## Crystals that contain barium: calculated shear modulus, elastic constant C44 and band gap

The shear modulus, elastic constant C44 and band gap of 19 crystals that contain barium are tabulated below. I obtained them from calculations with PBEsol, carried out in VASP 6.6.1. Unlike the calculated columns, the mean atomic mass needs nothing beyond the formula.

```
crystal      structure  shear modulus (GPa)  C44 (GPa)  band gap (eV)  mean atomic mass (u)
Ba3Hf2PbO9      P4/mmm                 94.1         83           1.02                  74.7
Ba2ZrPdO6        Fm-3m                 96.1         82           1.16                  56.8
BaPH               R3m                 19.5         26           0.62                  56.4
Ba2TiTaO6       P4/mmm                110.0        104           0.00                  59.9
BaMoP2O8         P-3m1                 41.6         43           0.00                  35.3
Ba3PbS4          Pm-3m                 26.0         17           1.70                  93.4
Ba2FeTeO6        Fm-3m                 74.4         92           0.00                  55.4
Ba2Ca2BiSbS       I4mm                 23.9         15           0.44                 102.5
BaTiTe3           P3m1                 15.8         21           0.23                 113.6
BaAgBi        P6_3/mmc                 24.8         23           0.00                 151.4
BaAl2C2          P-3m1                 83.7         77           0.00                  43.1
BaSnF6            R-3m                 22.6         17           4.92                  46.3
BaHI            P4/nmm                 17.2         19           2.42                  88.4
BaCaNb2O6        Fm-3m                 84.8         62           0.00                  45.9
BaSr3Sb2O         I4mm                 25.8         21           0.68                  94.2
BaTiS3            P4mm                 37.1         38           0.00                  56.3
Ba2TaAlO6       P4/mmm                114.8        124           0.88                  57.9
BaTeS2         P-42_1m                 31.2         35           1.28                  82.3
BaMgAl3          I-4m2                 35.8         46           0.00                  48.5
```

Shear modulus and elastic constant C44 broadly move together. Most crystals with a higher shear modulus also have a higher elastic constant C44. I find that Ba3PbS4 and BaPH break the tendency. Ba3PbS4 has the higher shear modulus (26.0 GPa to 19.5 GPa), while its elastic constant C44, 17 GPa, is lower than that of BaPH, 26 GPa. A further counterexample is Ba2Ca2BiSbS compared with BaTiTe3. The shear modulus of Ba2Ca2BiSbS is higher (23.9 GPa vs. 15.8 GPa), while its elastic constant C44 of 15 GPa is lower than the 21 GPa I computed for BaTiTe3. Mean elastic constant C44: 76 GPa for the 8 crystals that contain oxygen, 30 GPa for the others.